**Comparison of mean nearest-neighbour distance and minimum direct gap across crystals of space group R3m that contain nitrogen**

The table lists the mean nearest-neighbour distance and minimum direct gap of 14 crystals of space group R3m that contain nitrogen, calculated with PBEsol in VASP. The column of mean atomic mass derives from composition alone.

| crystal | mean atomic mass (u) | mean nearest-neighbour distance (Å) | minimum direct gap (eV) |
|---|---|---|---|
| La2ScAlN4 | 50.72 | 2.339 | 0.228 |
| Al4P3N | 26.86 | 2.186 | 0.363 |
| SrCdNF | 58.26 | 2.354 | 0.581 |
| NaAsIN | 59.70 | 2.507 | 1.069 |
| HfGe2N4 | 54.25 | 1.975 | 1.095 |
| YSc3Al3N7 | 28.77 | 2.159 | 1.224 |
| Sc2AlInN4 | 35.97 | 2.188 | 1.526 |
| GaN | 41.87 | 1.946 | 1.793 |
| Sc2Al2In3N7 | 41.88 | 2.189 | 1.994 |
| HfSi2N4 | 41.53 | 1.867 | 2.429 |
| Y2ScAl2N5 | 34.68 | 2.018 | 2.443 |
| Al3Ga2N5 | 29.04 | 1.902 | 2.826 |
| GaB4N5 | 18.30 | 1.569 | 2.837 |
| Al2B3N5 | 15.64 | 1.622 | 3.535 |

The largest mean nearest-neighbour distance in the table belongs to NaAsIN (2.507 Å), the smallest to GaB4N5 (1.569 Å). A larger mean nearest-neighbour distance generally goes with a smaller minimum direct gap. An exception is Sc2Al2In3N7. With a larger mean nearest-neighbour distance than HfGe2N4 (2.189 Å and 1.975 Å), it has the larger minimum direct gap (1.994 eV and 1.095 eV). Al4P3N and Sc2Al2In3N7 are close in mean nearest-neighbour distance, at 2.186 Å and 2.189 Å, yet well apart in minimum direct gap, at 0.363 eV and 1.994 eV.